The table below gives the work function, mean nearest-neighbour distance, band gap and density of states near the Fermi level for 9 films that contain sodium. All numbers come from PBEsol calculations run in the unnamed plane-wave code.

| crystal | crystal structure | film | work function (eV) | mean nearest-neighbour distance (Å) | band gap (eV) | DOS within 0.2 eV of the Fermi level (states/eV per atom) |
|---|---|---|---|---|---|---|
| Na2MnN2(11-20) | P-3m1 | 7.4 Å | 1.98 | 2.010 | 0.00 | 0.3 |
| NaMoO2(11-20) | R-3m | 8.5 Å | 2.41 | 2.097 | 0.00 | 0.4 |
| Na3Sn(100) | – | 10 Å, Na at the surface | 2.96 | 3.194 | 0.00 | 0.6 |
| NaLi(110) | – | 10 Å, Na at the surface | 3.11 | 2.947 | 0.00 | 0.5 |
| Na2ZrSn(100) | – | 10 Å, Zr at the surface | 3.14 | 3.120 | 0.00 | 0.9 |
| NaMnP(100) | P4/nmm | 5.6 Å | 3.20 | 2.485 | 0.00 | 0.5 |
| NaAuPb(110) | Fmmm | 9.8 Å | 3.32 | 2.884 | 0.00 | 0.3 |
| Th3Na(111) | Cu3Au type | 8.6 Å | 3.57 | 3.396 | 0.00 | 1.9 |
| RbNaSbCl6(111) | – | 12 Å, Na at the surface | 5.88 | 2.654 | 0.00 | 0.4 |

The table spans values of the mean nearest-neighbour distance from 2.010 Å to 3.396 Å. The top value is found for Th3Na(111). The bottom value is found for Na2MnN2(11-20). In most cases, a larger mean nearest-neighbour distance goes with a higher density of states near the Fermi level. One exception can be seen when NaAuPb(110) is compared with NaMoO2(11-20). NaAuPb(110) has the larger mean nearest-neighbour distance, 2.884 Å against 2.097 Å. But its density of states near the Fermi level is lower, 0.3 states/eV per atom against 0.4 states/eV per atom.